Calculated transverse speed of sound and formation energy for crystals that contain magnesium

This table covers 18 crystals that contain magnesium. Its columns give the transverse speed of sound and formation energy. The numbers come from MACE-MPA-0 calculations run in MACE.

| crystal | transverse speed of sound (km/s) | formation energy (eV/atom) |
|---|---|---|
| Mg3ZnSi4O12 (C2) | 4.09 | -2.826 |
| MgO (zinc blende) | 4.32 | -2.736 |
| SrMgO2 (P4/mmm) | 4.11 | -2.503 |
| Na4MgZnSi2O8 (P1) | 3.50 | -2.438 |
| Mg3CdO4 (P-4m2) | 3.11 | -2.330 |
| MgCO3 (R-3c) | 4.56 | -2.219 |
| MgZnGa2In2O8 (Pm) | 3.14 | -1.976 |
| MgZn4O5 (R-3m) | 3.40 | -1.713 |
| LiMgOs2O6 (R32) | 2.59 | -1.534 |
| Mg5ZnTeSe3S2 (Pm) | 2.33 | -1.120 |
| Mg2ZnCdTe4 (R3m) | 1.72 | -0.686 |
| MgSn3Se4 (Pm-3m) | 1.89 | -0.582 |
| MgZnAlCuTe4 (I-4) | 1.94 | -0.523 |
| Mg4SiSn3N8 (P3m1) | 3.56 | -0.469 |
| MgSnAsP (R3m) | 1.90 | -0.306 |
| MgNi2Ge (Heusler) | 2.16 | -0.288 |
| KMg9Co2 (P6/mmm) | 2.37 | 0.114 |
| Mg2Hf (cubic Laves) | 2.54 | 0.216 |

Which crystal has the highest transverse speed of sound? The answer is MgCO3, with 4.56 km/s. The lowest transverse speed of sound is found for Mg2ZnCdTe4, with 1.72 km/s. There is a tendency in the table. Crystals with a higher formation energy generally show a lower transverse speed of sound. It holds for most crystals, but not necessarily for all. Not every crystal follows this trend. Compare Mg2Hf with Mg2ZnCdTe4. Mg2Hf has the higher formation energy of the two, 0.216 eV/atom against -0.686 eV/atom. Yet its transverse speed of sound is higher, 2.54 km/s against 1.72 km/s. Here is one more case that does not follow the tendency. It concerns Mg4SiSn3N8 and LiMgOs2O6. Mg4SiSn3N8 has a higher formation energy than LiMgOs2O6 (-0.469 eV/atom and -1.534 eV/atom). But Mg4SiSn3N8 has a higher transverse speed of sound (3.56 km/s and 2.59 km/s). Let us compare averages. The 9 crystals that contain oxygen have a mean transverse speed of sound of 3.65 km/s. The rest have a mean transverse speed of sound of 2.27 km/s.